The table below lists the elastic constant C11 and shear modulus of 11 crystals with the zinc-blende structure, all calculated with CHGNet 0.3.0 in the chgnet package.

| crystal | C11 (GPa) | shear modulus (GPa) |
|---|---|---|
| SiC | 250.3 | 44 |
| ZnS | 70.5 | 16 |
| HgS | 73.3 | 14 |
| InAs | 42.7 | 9 |
| AlP | 101.7 | 7 |
| AlAs | 60.4 | 6 |
| CdS | 44.4 | 6 |
| MgTe | 62.4 | 5 |
| GaSb | 41.6 | 5 |
| TlAs | 32.2 | 2 |
| CdTe | 29.3 | 2 |

- In the series ZnS 16 GPa, CdS 6 GPa, HgS 14 GPa, only one element changes, but the shear modulus neither rises nor falls all the way.
- On the whole, a higher elastic constant C11 goes with a higher shear modulus in this table.
- A case that runs against it is MgTe, whose elastic constant C11 of 62.4 GPa exceeds the 42.7 GPa of InAs, while its shear modulus of 5 GPa is lower than the value for InAs, 9 GPa.
- Another exception is found when we compare AlP with ZnS. The elastic constant C11 of AlP is higher, 101.7 GPa against 70.5 GPa, but its shear modulus is lower: 7 GPa for AlP and 16 GPa for ZnS.